# Results for crystals that contain silicon: density and volume per atom

The values in this table come from PET-OMat-S calculations in UPET 0.3.1 and cover the density and volume per atom of 13 crystals that contain silicon. We take the mean atomic mass from the formula, not from the calculations.

| crystal | mean atomic mass (u) | density (g/cm³) | volume per atom (Å³) |
|---|---|---|---|
| SrSc2Si2 (P4mm) | 46.7 | 2.44 | 31.783 |
| Si3Ge2 (Imm2) | 45.9 | 3.53 | 21.621 |
| HfSiO4 (C2) | 45.1 | 3.80 | 19.706 |
| Si4Ge5Sn (R3m) | 59.4 | 4.22 | 23.384 |
| ZrTiSi4 (Pmmn) | 41.9 | 4.46 | 15.616 |
| SiGe11 (P3m1) | 68.9 | 4.85 | 23.578 |
| Zr2SiGeO8 (I-4) | 34.3 | 5.46 | 10.419 |
| HfTi3Si4 (Pmmm) | 54.3 | 5.83 | 15.465 |
| ScIrSi3 (I4mm) | 64.3 | 6.49 | 16.446 |
| TaNbMoSi6 (P222_1) | 59.8 | 6.93 | 14.323 |
| Ni7IrSi6Ge2 (Pm) | 57.3 | 7.41 | 12.846 |
| MnAg2Si (Heusler) | 74.7 | 7.63 | 16.258 |
| VOs2Si (Heusler) | 114.9 | 14.28 | 13.356 |

Ranking the crystals by density and by volume per atom gives broadly opposite orders, with a higher density usually meaning a smaller volume per atom. MnAg2Si departs from this tendency: its density is higher than that of Zr2SiGeO8 (7.63 g/cm³ against 5.46 g/cm³), yet its volume per atom is larger (16.258 Å³ against 10.419 Å³).

The larger volume per atom of MnAg2Si would on its own lower the density, but the mean atomic mass of MnAg2Si, 74.7 u, exceeds that of Zr2SiGeO8, 34.3 u, by enough to make MnAg2Si the denser crystal. Zr2SiGeO8 marks the lower end of the volume per atom values with 10.419 Å³, and SrSc2Si2 the upper end with 31.783 Å³.